Calculated minimum optical phonon frequency and volume per atom of crystals of space group P2 that contain oxygen

For 7 crystals of space group P2 that contain oxygen, minimum optical phonon frequency and volume per atom were computed. The method was MACE-MPA-0+D3(BJ), and the program was MACE. The table shows the results.

```
crystal,min. optical phonon at Γ (cm⁻¹),volume per atom (Å³)
LuYTa2O8,94.75,12.1
Lu2TaNbO8,102.67,11.8
La2TaNbO8,101.34,13.8
SnSiO4,59.42,14.0
TiSiO4,-80.82,16.7
Sc2TaNbO8,112.55,11.8
Y2TaNbO8,121.99,12.5
```

Crystals with a larger volume per atom mostly have a lower minimum optical phonon frequency. Y2TaNbO8 does not follow this. Its volume per atom is larger than that of Lu2TaNbO8, 12.5 Å³ against 11.8 Å³. Yet its minimum optical phonon frequency is higher: 121.99 cm⁻¹ against 102.67 cm⁻¹. Split the table by whether the crystals contain niobium. The 4 that do have a mean volume per atom of 12.5 Å³. The others have a mean of 14.3 Å³. Note on the table: a negative phonon frequency denotes an imaginary frequency. Such a mode indicates that this form of the structure is not stable.